This table records the maximum shift of a host atom, outward shift of the neighbours and density of states near the Fermi level calculated for 10 point defects in crystals that contain niobium. The unnamed code was used with r2SCAN+D3(BJ) throughout.

```
crystal    crystal structure                                                                  defect  max. shift of a host atom (Å)  mean outward shift of neighbours (Å)  DOS within 0.4 eV of the Fermi level (states/eV per atom)
TiNb2PtS8               P3m1                        Pt-on-S antisite (site 5 of 8), cell of 36 atoms                           0.12                                 0.044                                                      0.391
Nb10Si6C               P-31m                              Nb vacancy (site 2 of 3), cell of 33 atoms                           0.13                                -0.105                                                      0.429
NbWMo2S8                Imm2                               S vacancy (site 4 of 4), cell of 23 atoms                           0.14                                -0.086                                                      0.200
NbW3Se8                 Pmm2                              Se vacancy (site 1 of 4), cell of 23 atoms                           0.26                                -0.191                                                      0.172
Nb2WCN2                 P3m1                      Nb vacancy (next to 3 C and 3 N), cell of 23 atoms                           0.12                                 0.060                                                      0.193
NbCuPd6               P4/mmm                                     Cu-on-Nb antisite, cell of 32 atoms                           0.01                                -0.001                                                      0.826
Nb6BC3                  Amm2                               C vacancy (next to 1 B), cell of 29 atoms                           0.07                                 0.008                                                      0.374
NbW3S8                  Pmm2                               S vacancy (site 3 of 4), cell of 23 atoms                           0.14                                -0.087                                                      0.201
NbMoS4                 P-6m2  Mo vacancy, −1.2% biaxial strain in the (0001) plane, cell of 23 atoms                           0.06                                 0.033                                                      0.671
Nb3AlC2             P6_3/mmc                                            Al vacancy, cell of 47 atoms                           0.08                                -0.013                                                      0.329
```

In most cases, a higher density of states near the Fermi level went with a smaller maximum shift of a host atom. The Nb vacancy in Nb10Si6C and the Al vacancy in Nb3AlC2 went against this. With a density of states near the Fermi level of 0.429 states/eV per atom, the Nb vacancy in Nb10Si6C exceeded the Al vacancy in Nb3AlC2, at 0.329 states/eV per atom, yet the maximum shift of a host atom of the Nb vacancy in Nb10Si6C was 0.13 Å and thus larger than the 0.08 Å of the Al vacancy in Nb3AlC2. The values for the S vacancy in NbW3S8 and the Nb vacancy in Nb2WCN2 did not follow the tendency either. The density of states near the Fermi level was 0.201 states/eV per atom for the S vacancy in NbW3S8 and 0.193 states/eV per atom for the Nb vacancy in Nb2WCN2, so it was higher for the S vacancy in NbW3S8, and yet the maximum shift of a host atom of the S vacancy in NbW3S8, at 0.14 Å, was larger than the 0.12 Å of the Nb vacancy in Nb2WCN2. No crystal in the table had a maximum shift of a host atom above that of the Se vacancy in NbW3Se8, which was 0.26 Å, or below that of the Cu-on-Nb antisite in NbCuPd6, which was 0.01 Å.